The following table contains calculated values of the maximum gap near the Fermi level, defect formation energy and outward shift of the neighbours for 14 point defects in crystals that contain strontium. The calculations were carried out in the unnamed plane-wave code with PBE.

```
crystal        crystal structure                                      defect  max. gap near the Fermi level (eV)  defect formation energy (eV)  mean outward shift of neighbours (Å)
SrMn2O4                   I4_1/a   O vacancy (site 2 of 2), cell of 27 atoms                                 0.6                         3.671                                −0.050
SrCdAg4O4                     C2  Ag vacancy (site 2 of 2), cell of 29 atoms                                 0.6                         0.791                                −0.049
Sr2TiSnO6                   I4/m         Ti-on-Sr antisite, cell of 30 atoms                                 1.2                         1.995                                −0.109
Sr2ScVO6                    I4/m   O vacancy (6-fold site), cell of 29 atoms                                 1.4                         3.646                                 0.200
Sr2VGaO6                   Fm-3m          Ga-on-V antisite, cell of 40 atoms                                 1.4                         5.464                                 0.085
SrCeO3                      P3m1                Sr vacancy, cell of 44 atoms                                 1.7                         8.518                                 0.126
SrSe                   rock salt                Se vacancy, cell of 31 atoms                                 1.8                         4.579                                −0.013
SrTiO3                    I4/mcm                Sr vacancy, cell of 39 atoms                                 1.9                         8.312                                 0.073
NaSr2LaTi4O12              P-42m                Ti vacancy, cell of 39 atoms                                 1.9                        14.501                                 0.099
Sr3As2O8                    R-3m   O vacancy (2-fold site), cell of 51 atoms                                 3.2                         2.591                                −0.256
Sr3LiSbO6                   R-3c                Sr vacancy, cell of 43 atoms                                 3.2                         8.173                                 0.149
BaSrHf2O6                   Cmmm                Hf vacancy, cell of 29 atoms                                 3.6                        16.215                                 0.129
SrWO4                     I4_1/a                Sr vacancy, cell of 23 atoms                                 4.4                        10.891                                 0.116
SrCa2F6                   I4/mmm                Sr vacancy, cell of 35 atoms                                 6.9                        13.383                                 0.132
```

Crystals with a larger maximum gap near the Fermi level mostly have a higher defect formation energy as well. This does not hold for the O vacancy in Sr3As2O8 and the Sr vacancy in SrCeO3. The maximum gap near the Fermi level of the O vacancy in Sr3As2O8 is larger (3.2 eV against 1.7 eV), but its defect formation energy is lower (2.591 eV against 8.518 eV).

Defect energies are for neutral defects, with atoms exchanged with the pure elements.